## Overview of mean nearest-neighbour distance, band gap and density in crystals of space group R-3c

This table lists the mean nearest-neighbour distance, band gap and density of 12 crystals of space group R-3c, as calculated with LDA in VASP. The column for mean atomic mass is derived from the formula alone.

```
crystal    mean nearest-neighbour distance (Å)  band gap (eV)  mean atomic mass (u)  density (g/cm³)
YAlO3                                   1.9403          5.060                  32.8             5.55
ScAlO3                                  1.8955          3.973                  24.0             4.35
LaAlO3                                  2.0024          3.903                  42.8             6.74
LiTaO3                                  1.9381          3.231                  47.2             7.56
SrSnO3                                  2.1327          2.114                  50.9             6.50
Ba3NaBiO6                               2.2839          2.064                  67.3             6.69
TaAgO3                                  2.0462          1.604                  67.4             9.59
AgNO3                                   1.4775          1.368                  34.0             4.79
TaCuO3                                  1.9507          0.768                  58.5             9.07
TaAl5                                   2.7194          0.000                  52.6             5.57
V2O3                                    1.9263          0.000                  30.0             5.48
Fe2O3                                   1.8437          0.000                  31.9             6.46
```

Mean nearest-neighbour distance and mean atomic mass tend to rise together here: a higher mean atomic mass mostly comes with a larger mean nearest-neighbour distance. Compared with TaAl5, TaAgO3 has the higher mean atomic mass (67.4 u against 52.6 u), yet its mean nearest-neighbour distance, at 2.0462 Å against 2.7194 Å, is smaller. Down the group, with all else equal, the mean nearest-neighbour distance rises step by step: ScAlO3 1.8955 Å, YAlO3 1.9403 Å, LaAlO3 2.0024 Å. Mean nearest-neighbour distance ranges from 1.4775 Å for AgNO3 to 2.7194 Å for TaAl5.